In the table, 8 point defects in crystals that contain tin are listed together with their maximum gap near the Fermi level and maximum atomic spin moment, obtained from RPBE calculations performed in SIESTA 5.4.2. Prior to these calculations, the structures had been relaxed using PBEsol.

| crystal | crystal structure | defect | max. gap near the Fermi level (eV) | max. spin moment of an atom (μB) |
|---|---|---|---|---|
| Sn3N4 | P6_3/m | C-doped, cell of 28 atoms | 0.332 | 0.8 |
| SnO2 | rutile | Sn vacancy, cell of 23 atoms | 1.062 | 0.7 |
| GeSnS4 | I-4 | In-doped, cell of 30 atoms | 2.082 | 0.1 |
| TiSiGeSnO8 | Imm2 | P-doped, cell of 36 atoms | 0.666 | 0.7 |
| GeSnO4 | P-42_1m | Ge vacancy, cell of 23 atoms | 1.283 | 0.6 |
| Si4GeSnN8 | P1 | B-doped, cell of 28 atoms | 2.834 | 0.1 |
| Na4SnO4 | P-1 | Sn vacancy, cell of 35 atoms | 1.307 | 1.0 |
| Zn2Sn3O8 | P6_3mc | Zn vacancy (4-fold site), cell of 25 atoms | 1.650 | 0.4 |

An inverse relation between maximum gap near the Fermi level and maximum atomic spin moment is observed: a larger maximum gap near the Fermi level mostly goes with a smaller maximum atomic spin moment. This does not hold for the Sn vacancy in Na4SnO4 compared with P-doped TiSiGeSnO8. With a larger maximum gap near the Fermi level, 1.307 eV versus 0.666 eV, the Sn vacancy in Na4SnO4 nonetheless has a larger maximum atomic spin moment, 1.0 μB versus 0.7 μB. The Ge vacancy in GeSnO4 and the Sn vacancy in Na4SnO4 have nearly the same maximum gap near the Fermi level (1.283 eV and 1.307 eV) but clearly different maximum atomic spin moments (0.6 μB and 1.0 μB).